Bulk modulus, volume per atom and formation energy of 13 crystals that contain tantalum, from PET-OMAD-S calculations in UPET.

| crystal | structure | bulk modulus (GPa) | volume per atom (Å³) | formation energy (eV/atom) |
|---|---|---|---|---|
| TiTa2W2C5 | C2/m | 309.72 | 10.463 | -0.4501 |
| Ta4WC5 | C2/m | 313.16 | 10.810 | -0.5121 |
| ZrHf2Ta3N6 | P-62m | 273.61 | 10.905 | -1.6192 |
| Ta5C6 | P6_3/mcm | 251.18 | 11.645 | -0.2192 |
| TiTaRh6 | Fm-3m | 255.09 | 13.944 | -0.6417 |
| TaPtSi2 | P4/mmm | 205.24 | 14.319 | -0.5131 |
| Ta3VSi4 | Pmm2 | 183.95 | 14.943 | -0.3541 |
| TaNbAl6 | C2/m | 119.20 | 15.616 | -0.3646 |
| TiTaMo2 | Pmmm | 191.54 | 15.843 | -0.0797 |
| Ta6AlPt | Pm-3 | 194.68 | 16.918 | -0.3086 |
| ScTaNb2Re2 | Imm2 | 194.66 | 17.585 | -0.0842 |
| ScTa2NbRe2 | Cm | 198.43 | 17.637 | -0.1049 |
| Ta6SnSb | F4_132 | 183.66 | 18.047 | -0.1222 |

The highest bulk modulus belongs to Ta4WC5 at 313.16 GPa, the lowest bulk modulus to TaNbAl6 at 119.20 GPa. Crystals with a higher bulk modulus mostly have a smaller volume per atom. ScTa2NbRe2 and Ta3VSi4 go against this. ScTa2NbRe2 has the higher bulk modulus (198.43 GPa against 183.95 GPa) but a larger volume per atom (17.637 Å³ against 14.943 Å³).